### Calculated effective hole mass, effective electron mass, mean nearest-neighbour distance and minimum direct gap for crystals that contain magnesium

I ran 7 crystals that contain magnesium through GPAW 26.7.0 at the revPBE level. The table gives their effective hole mass, effective electron mass, mean nearest-neighbour distance and minimum direct gap.

\begin{tabular}{lrrrrr}
\hline
crystal & structure & hole mass (mₑ) & electron mass (mₑ) & mean nearest-neighbour distance (Å) & minimum direct gap (eV) \\
\hline
MgF2 & fluorite & 2.16 & 0.498 & 2.1870 & 6.82 \\
Y2MgTe4 & P-6m2 & 0.77 & 1.058 & 2.8962 & 1.22 \\
LiMgP & half-Heusler & 0.39 & 0.324 & 2.6231 & 2.38 \\
MgZn2SeS2 & P3m1 & 0.39 & 0.168 & 2.4270 & 1.63 \\
MgPbSeS & R3m & 0.32 & 0.297 & 2.8144 & 1.21 \\
MgPbTeSe & R3m & 0.29 & 0.233 & 2.9739 & 0.99 \\
MgPb2SeS2 & Immm & 0.26 & 0.242 & 2.8499 & 1.43 \\
\hline
\end{tabular}

If you sort by mean nearest-neighbour distance, the minimum direct gap mostly drops as you go. A larger mean nearest-neighbour distance tends to mean a smaller minimum direct gap. It doesn't hold for every pair. Y2MgTe4 has a mean nearest-neighbour distance of 2.8962 Å and MgPbSeS one of 2.8144 Å. Still, the minimum direct gap of Y2MgTe4 (1.22 eV) is larger than that of MgPbSeS (1.21 eV). MgF2 has the largest minimum direct gap, at 6.82 eV. MgPbTeSe has the smallest, at 0.99 eV. The mean minimum direct gap is 1.31 eV for the 4 crystals that contain selenium. For all others it is 3.47 eV.

Calculations like these cannot show that every crystal here can be made. Some of them are only known on paper.